## Crystals of space group R32: computed elastic constant C12, elastic constant C11, elastic constant C44 and density

Calculated values of the elastic constant C12, elastic constant C11, elastic constant C44 and density are reported for 11 crystals of space group R32. All calculations were performed with MACE 0.3.16 at the MACE-MPA-0 level.

```
crystal    C12 (GPa)  C11 (GPa)  C44 (GPa)  density (g/cm³)
PtRh5B6        274.9        455     139.00           10.392
Hf3CN          152.5        371      88.45           12.979
Hf3Nb3Si2      126.9        276      83.21           10.333
Sc2TiAlO6      179.6        265      54.73            3.705
PbGeO3         111.3        177      34.14            8.166
Pd5Sn          139.0        204      30.35           11.113
LiAgSb2O6       92.3        251      21.18            6.375
CrSbO3         162.6        191      16.35            5.753
CuSnO3         157.1        211      14.26            6.546
Pd3Se2          56.2         93      14.17            8.152
GaInSe3         67.0         85       4.21            5.755
```

Among the crystals listed, PtRh5B6 exhibits the highest elastic constant C44, at 139.00 GPa, while GaInSe3 exhibits the lowest, at 4.21 GPa. A broad positive correlation between elastic constant C11 and elastic constant C44 is observed, with a higher elastic constant C11 mostly going together with a higher elastic constant C44. An exception is provided by CuSnO3 and PbGeO3: CuSnO3 has the higher elastic constant C11 (211 GPa against 177 GPa), yet its elastic constant C44 is lower (14.26 GPa against 34.14 GPa).